Listed here are 13 crystals that contain titanium together with their minimum direct gaps, which were obtained from LDA calculations in FLEUR. The geometries used here come from an earlier relaxation with HSE06. The mean atomic mass is not a calculated result but follows directly from the chemical formula.

```
crystal           structure  minimum direct gap (eV)  mean atomic mass (u)
TiCu2HgS4             I-42m                     0.39                 62.97
TiZnO3               I4/mcm                     1.53                 32.25
CdTiO3               I4/mcm                     1.72                 41.65
SrTiO3     cubic perovskite                     2.13                 36.70
CaTiO3               I4/mcm                     2.26                 27.19
TiSiO4                I-4m2                     2.42                 23.32
HfTiO4                I-4m2                     2.48                 48.39
ZrTiO4                I-4m2                     2.50                 33.85
HfTiO4               I4_1md                     2.54                 48.39
TiO2                   Pnma                     2.61                 26.62
TiGeO4                I-4m2                     2.62                 30.75
TiSnO4                I-4m2                     2.70                 38.43
PbTiO3                 P4mm                     2.87                 60.61
```

No clear relation between the minimum direct gap and the mean atomic mass is apparent in this table. Each step down the group in TiSiO4 2.42 eV, TiGeO4 2.62 eV, TiSnO4 2.70 eV is accompanied by an increase in the minimum direct gap.